## Point defects in crystals that contain phosphorus: distance to the site's neighbours, maximum gap near the Fermi level and change in volume per atom

Distance to the site's neighbours, maximum gap near the Fermi level and change in volume per atom, calculated with PBEsol in Quantum ESPRESSO, for 12 point defects in crystals that contain phosphorus. Values are below.

```json
[
  {"crystal": "CaCd2P2", "crystal structure": "P-3m1", "defect": "Sb-doped, cell of 30 atoms", "mean distance to neighbours (Å)": 2.89, "max. gap near the Fermi level (eV)": 0.73, "change in volume (%)": 0.204},
  {"crystal": "Ga4As3P", "crystal structure": "R3m", "defect": "16.7% Te", "mean distance to neighbours (Å)": 2.71, "max. gap near the Fermi level (eV)": 0.23, "change in volume (%)": 4.297},
  {"crystal": "Ga2In5P7", "crystal structure": "Imm2", "defect": "Pb-doped, cell of 28 atoms", "mean distance to neighbours (Å)": 2.69, "max. gap near the Fermi level (eV)": 0.30, "change in volume (%)": 1.660},
  {"crystal": "AlGaIn3P5", "crystal structure": "Imm2", "defect": "20% Se", "mean distance to neighbours (Å)": 2.65, "max. gap near the Fermi level (eV)": 0.41, "change in volume (%)": 4.883},
  {"crystal": "Al2Ga4AsP5", "crystal structure": "Cm", "defect": "25% Sn", "mean distance to neighbours (Å)": 2.57, "max. gap near the Fermi level (eV)": 0.73, "change in volume (%)": 4.894},
  {"crystal": "Ga4AsP3", "crystal structure": "P-43m", "defect": "Sb-doped, cell of 32 atoms", "mean distance to neighbours (Å)": 2.56, "max. gap near the Fermi level (eV)": 0.94, "change in volume (%)": 1.548},
  {"crystal": "AlGa2As2P", "crystal structure": "Pm", "defect": "Mg-doped, cell of 24 atoms", "mean distance to neighbours (Å)": 2.52, "max. gap near the Fermi level (eV)": 0.77, "change in volume (%)": 1.196},
  {"crystal": "Al4As3P", "crystal structure": "Pmm2", "defect": "S-doped, −2.4% biaxial strain in the (001) plane, cell of 32 atoms", "mean distance to neighbours (Å)": 2.42, "max. gap near the Fermi level (eV)": 0.95, "change in volume (%)": -0.105},
  {"crystal": "Ga6AsP5", "crystal structure": "P3m1", "defect": "Ge-doped, cell of 36 atoms", "mean distance to neighbours (Å)": 2.40, "max. gap near the Fermi level (eV)": 0.95, "change in volume (%)": 0.686},
  {"crystal": "GaP", "crystal structure": "I-4m2", "defect": "6.25% Zn, +1.5% biaxial strain in the (001) plane", "mean distance to neighbours (Å)": 2.35, "max. gap near the Fermi level (eV)": 1.17, "change in volume (%)": -0.346},
  {"crystal": "AlBPN", "crystal structure": "R3m", "defect": "O-doped, cell of 28 atoms", "mean distance to neighbours (Å)": 1.74, "max. gap near the Fermi level (eV)": 0.50, "change in volume (%)": -0.140},
  {"crystal": "Na2PHO4", "crystal structure": "P2_1", "defect": "N-doped, cell of 32 atoms", "mean distance to neighbours (Å)": 1.61, "max. gap near the Fermi level (eV)": 3.09, "change in volume (%)": 1.277}
]
```

As maximum gap near the Fermi level goes up, distance to the site's neighbours mostly goes down. A few rows do not fit. Sb-doped Ga4AsP3 is an exception with respect to O-doped AlBPN. Its maximum gap near the Fermi level is larger (0.94 eV against 0.50 eV), but its distance to the site's neighbours is larger (2.56 Å against 1.74 Å). Sb-doped CaCd2P2 and AlGaIn3P5 with 20% Se are another exception. Sb-doped CaCd2P2 has the larger maximum gap near the Fermi level (0.73 eV against 0.41 eV), but its distance to the site's neighbours is larger (2.89 Å against 2.65 Å). For maximum gap near the Fermi level, N-doped Na2PHO4 is at the top with 3.09 eV and Ga4As3P with 16.7% Te at the bottom with 0.23 eV.